Surface energy, mean nearest-neighbour distance and work function across films that contain gold

Listed here are 17 films that contain gold, each with its surface energy, mean nearest-neighbour distance and work function as calculated in Quantum ESPRESSO at the PBEsol level.

\begin{tabular}{lrrrrr}
\hline
crystal & crystal structure & film & surface energy (J/m²) & mean nearest-neighbour distance (Å) & work function (eV) \\
\hline
Ni2AuSn(110) & Heusler & 4.3 Å & 1.3 & 2.5786 & 4.76 \\
ZnAu(10-10) & NiAs type & 13.6 Å & 0.7 & 2.5795 & 4.10 \\
Cu9Au2Pt(0001) & P-3m1 & 19.2 Å & 1.5 & 2.5813 & 5.10 \\
MgGaAu2(10-10) & P6\_3/mmc & 11.4 Å & 1.4 & 2.6310 & 4.27 \\
CuAuSn2(11-20) & P-3m1 & 8.5 Å & 0.9 & 2.6475 & 4.55 \\
CuAu3Sn4(100) & C2/m & 5.4 Å & 1.0 & 2.6529 & 4.57 \\
CuAu2Pt3(100) & C2/m & 12.7 Å & 1.9 & 2.6587 & 5.38 \\
LiAuSn2(10-10) & P-3m1 & 11.3 Å & 0.7 & 2.6668 & 3.99 \\
Au3Pt(010) & C2/m & 5.7 Å & 1.5 & 2.7234 & 5.24 \\
Cd2Au3(001) & C2/m & 4.7 Å & 0.9 & 2.7360 & 4.32 \\
MnAu4(110) & I4/m & 9.1 Å & 1.4 & 2.7418 & 4.99 \\
InAgAu(11-20) & R3m & 4.7 Å & 0.8 & 2.7431 & 4.66 \\
AuPdSn8(010) & C222 & 11.6 Å & 0.4 & 2.7700 & 4.09 \\
LiAu3(111) & Cu3Au type & 4.6 Å & 0.9 & 2.7925 & 4.90 \\
Mg2CdAu(110) & Heusler & 4.7 Å & 0.8 & 2.8189 & 3.97 \\
LaAu2(10-11) & P6/mmm & 10.8 Å & 0.8 & 2.8483 & 3.28 \\
Ca2Au2Pb(100) & P4/mbm & 7.9 Å & 0.9 & 2.9360 & 3.29 \\
\hline
\end{tabular}

The largest work function in the table belongs to CuAu2Pt3(100) (5.38 eV), and the smallest to LaAu2(10-11) (3.28 eV). Sorting the table by work function shows the surface energy mostly rising with it, so crystals with a larger work function usually have a higher surface energy. The tendency does not hold for LiAu3(111) and MgGaAu2(10-10). Although the work function of LiAu3(111) is larger (4.90 eV against 4.27 eV), its surface energy is lower than that of MgGaAu2(10-10) (0.9 J/m² against 1.4 J/m²).